Using VASP 6.6.1 with LDA, mean nearest-neighbour distance and longitudinal speed of sound were calculated for 10 crystals of space group Fm-3m. The table gives the results.

<table>
<tr><th>crystal</th><th>mean nearest-neighbour distance (Å)</th><th>longitudinal speed of sound (km/s)</th></tr>
<tr><td>BaCaLi2H6</td><td>2.02</td><td>6.17</td></tr>
<tr><td>BaLaFe2O6</td><td>2.07</td><td>6.95</td></tr>
<tr><td>SrCaTi2O6</td><td>2.08</td><td>8.81</td></tr>
<tr><td>SrTi2PbO6</td><td>2.10</td><td>7.16</td></tr>
<tr><td>Cs2NaFeF6</td><td>2.19</td><td>4.24</td></tr>
<tr><td>SrHf2PbO6</td><td>2.20</td><td>5.98</td></tr>
<tr><td>SrZr2PbO6</td><td>2.22</td><td>6.64</td></tr>
<tr><td>Ba2ZrPbO6</td><td>2.25</td><td>5.94</td></tr>
<tr><td>Cs2TeCl6</td><td>2.76</td><td>2.87</td></tr>
<tr><td>KW3</td><td>2.80</td><td>4.24</td></tr>
</table>

At 8.81 km/s, the longitudinal speed of sound of SrCaTi2O6 is the highest in the set, while Cs2TeCl6 sits at the bottom with 2.87 km/s. Broadly, where the longitudinal speed of sound is higher, the mean nearest-neighbour distance is smaller.

Not every pair fits. SrTi2PbO6 has 7.16 km/s for the longitudinal speed of sound and BaCaLi2H6 has 6.17 km/s, but the mean nearest-neighbour distance of SrTi2PbO6 (2.10 Å) is larger than that of BaCaLi2H6 (2.02 Å). A further exception: SrZr2PbO6 has the higher longitudinal speed of sound (6.64 km/s against 4.24 km/s for Cs2NaFeF6), but its mean nearest-neighbour distance (2.22 Å) is larger than the 2.19 Å of Cs2NaFeF6. Each step down the group decreases the longitudinal speed of sound, as the series shows: SrTi2PbO6 7.16 km/s, SrZr2PbO6 6.64 km/s, SrHf2PbO6 5.98 km/s. Averaged over the 6 crystals that contain oxygen, the longitudinal speed of sound is 6.91 km/s, against 4.38 km/s for the rest.